Computed density of states near the Fermi level, mean nearest-neighbour distance and density for crystals that contain platinum

The density of states near the Fermi level, mean nearest-neighbour distance and density of the 14 crystals that contain platinum in the following table are calculated values, obtained with PBE as implemented in GPAW 26.7.0.

```
crystal         structure  DOS within 0.2 eV of the Fermi level (states/eV per atom)  mean nearest-neighbour distance (Å)  density (g/cm³)
PtSi                P2_13                                                       0.26                                2.471            12.12
NiPtSiGe           Pmc2_1                                                       0.28                                2.366            10.09
Co2PtSi6             Immm                                                       0.28                                2.350             6.34
Pt3Te2Se4            C2/m                                                       0.29                                2.582             9.10
Zn2Pt        antifluorite                                                       0.29                                2.583            10.19
TiCoPt2Si4             Pm                                                       0.39                                2.408             8.59
CdPt5As            P4/mmm                                                       0.44                                2.629            16.44
AlCuPt               P3m1                                                       0.44                                2.575            10.95
LaPt2Sn            P4/mmm                                                       0.48                                3.056            12.28
HfPtSi2              Pmma                                                       0.51                                2.577            10.84
CoPtAsI              P3m1                                                       0.64                                2.536             9.61
Ni2Pt2MoSi4          P3m1                                                       0.68                                2.389             8.65
FePdPt               Imm2                                                       0.70                                2.695            13.59
FeCoPt2           Heusler                                                       1.34                                2.630            14.97
```

The mean nearest-neighbour distance and the density tend to rise together: where the mean nearest-neighbour distance is larger, the density is mostly higher too. This is not without exceptions. Pt3Te2Se4, whose mean nearest-neighbour distance of 2.582 Å is larger than that of PtSi (2.471 Å), has a density of 9.10 g/cm³, which is lower than the 12.12 g/cm³ of PtSi.

The comparison of LaPt2Sn with CdPt5As yields an exception too, because the mean nearest-neighbour distance of LaPt2Sn is larger (3.056 Å against 2.629 Å) and yet its density is lower, 12.28 g/cm³ as opposed to 16.44 g/cm³ for CdPt5As. Of all the crystals in the table, LaPt2Sn shows the largest mean nearest-neighbour distance (3.056 Å) and Co2PtSi6 the smallest (2.350 Å).